### Calculated volume per atom, basal-plane thermal expansion coefficient at 300 K and heat capacity at 300 K for crystals of space group P6_3/mmc

This memo covers 6 crystals of space group P6_3/mmc. For each one the table gives the volume per atom, basal-plane thermal expansion coefficient at 300 K and heat capacity at 300 K, calculated with PET-OMAD-S in UPET 0.3.1.

```
crystal  volume per atom (Å³)  basal-plane thermal expansion coefficient at 300 K (×10⁻⁶/K)  isobaric heat capacity at 300 K (J/(K·mol of atoms))
GaInO3                 11.581                                                             7                                                  19.6
Li3P                   14.328                                                            26                                                  21.0
NaNbS2                 17.502                                                             6                                                  22.4
BaO                    24.386                                                             7                                                  23.4
Sn                     34.790                                                             8                                                  24.2
BaAgSb                 30.454                                                            10                                                  25.3
```

No crystal in the table exceeds Sn in volume per atom (34.790 Å³), and none falls below GaInO3 (11.581 Å³). The data show a positive link between heat capacity at 300 K and volume per atom, although some crystals may not follow it. I find that BaAgSb and Sn break the tendency. BaAgSb has the higher heat capacity at 300 K (25.3 J/(K·mol of atoms) to 24.2 J/(K·mol of atoms)), while its volume per atom, 30.454 Å³, is smaller than that of Sn, 34.790 Å³.